**Crystals with the rock-salt structure and their calculated effective electron mass, effective hole mass and lattice parameter a**

This entry collects the effective electron mass, effective hole mass and lattice parameter a of 7 crystals with the rock-salt structure. The values are results of rev-vdW-DF2 calculations performed with VASP 6.6.1. Unlike the other columns, the mean atomic mass requires no calculation, being fixed by the formula.

```
crystal	electron mass (mₑ)	mean atomic mass (u)	hole mass (mₑ)	a (Å)
BaS	0.437	84.7	0.58	6.37
CaTe	0.353	83.8	0.32	6.34
SrS	0.410	59.8	0.52	6.01
PbS	0.146	119.6	0.13	5.96
BaO	0.504	76.7	1.01	5.53
MgS	0.344	28.2	0.50	5.20
MgO	0.352	20.2	0.87	4.22
```

Crystals with a higher mean atomic mass tend, on the whole, to have a larger lattice parameter a as well. The tendency does not hold for PbS and CaTe. With a mean atomic mass of 119.6 u, PbS lies above CaTe at 83.8 u, yet the lattice parameter a of PbS is smaller, with 5.96 Å against 6.34 Å. The largest lattice parameter a in the table belongs to BaS (6.37 Å). The smallest is that of MgO (4.22 Å).